# Computed Fermi velocity and volume per atom for a set of crystals that contain vanadium

This entry collects Fermi velocity and volume per atom for 9 crystals that contain vanadium. The values come from r2SCAN calculations carried out in GPAW 26.7.0.

| crystal | mean Fermi velocity (×10⁵ m/s) | volume per atom (Å³) |
|---|---|---|
| TaVW2 (Pmmm) | 4.95 | 15.820 |
| Ta2VOs (Heusler) | 4.60 | 15.759 |
| V3Pd (Cu3Au type) | 2.71 | 13.924 |
| VO2F (P4/mmm) | 2.63 | 12.510 |
| VNi2 (Immm) | 3.60 | 11.187 |
| V2O (C222) | 1.96 | 11.114 |
| V2H (C222) | 3.46 | 9.805 |
| VWN2 (Imm2) | 3.96 | 9.400 |
| VB2 (P6/mmm) | 5.08 | 7.810 |

The Fermi velocity and the volume per atom do not appear to be related in any consistent way here. The highest Fermi velocity here belongs to VB2 (5.08 ×10⁵ m/s), and the lowest to V2O (1.96 ×10⁵ m/s).